Listed here are 11 crystals of space group Pm-3 together with their minimum optical phonon frequency and lattice parameter a, each obtained from a PBEsol calculation in the unnamed code.

| crystal | min. optical phonon at Γ (cm⁻¹) | a (Å) |
|---|---|---|
| Ta7Ir | 102 | 5.18 |
| Ta6RhIr | 92 | 5.11 |
| TaW7 | 98 | 5.06 |
| Ti7Ir | 87 | 5.02 |
| IrW7 | 100 | 5.00 |
| AgPtMo6 | 98 | 4.97 |
| RhIrW6 | 85 | 4.96 |
| Ti6AlNi | 132 | 4.96 |
| PtRhMo6 | 103 | 4.94 |
| V6SnPb | 78 | 4.93 |
| V6SnSb | 104 | 4.89 |

Within this table there is no discernible connection between the minimum optical phonon frequency and the lattice parameter a. The minimum optical phonon frequency ranges from 78 cm⁻¹ for V6SnPb to 132 cm⁻¹ for Ti6AlNi.